Films that contain tungsten compared by work function and density of states near the Fermi level

This table gives work function and density of states near the Fermi level for 13 films that contain tungsten. None of these values are measured. They come from r2SCAN+rVV10 calculations carried out in VASP. We took the structures as relaxed with PBE and did not relax them again.

| crystal | crystal structure | film | work function (eV) | DOS within 0.2 eV of the Fermi level (states/eV per atom) |
|---|---|---|---|---|
| WSi2(100) | I4/mmm | 8.1 Å | 5.18 | 0.590 |
| WGe2(100) | I4/mmm | 6.7 Å | 4.95 | 0.728 |
| TaNb2W2Mo(010) | – | 9 Å, Ta at the surface | 4.89 | 0.777 |
| TaW2CN2(010) | Amm2 | 13.2 Å | 4.83 | 0.254 |
| WSiGe(110) | Cmcm | 12.1 Å | 4.70 | 0.377 |
| Ta2W(110) | P4/mmm | 4.6 Å | 4.68 | 1.056 |
| VW3Si8(010) | Immm | 11.8 Å | 4.62 | 0.503 |
| WMoN2(100) | Imm2 | 8.6 Å | 4.53 | 0.513 |
| NbWSi4(010) | Cmmm | 12.1 Å | 4.42 | 0.376 |
| W3Si5Ge(010) | Fmm2 | 13.8 Å | 4.39 | 0.426 |
| WMoC(001) | P2_1/c | 12.2 Å | 4.33 | 0.567 |
| CrW4(0001) | R-3m | 13.5 Å | 4.31 | 0.670 |
| TiW2(100) | Fmmm | 7.9 Å | 4.11 | 0.854 |

Sorting the table by density of states near the Fermi level does not bring the work function into any recognizable order. Looking at the work function column, the largest value is 5.18 eV for WSi2(100) and the smallest is 4.11 eV for TiW2(100).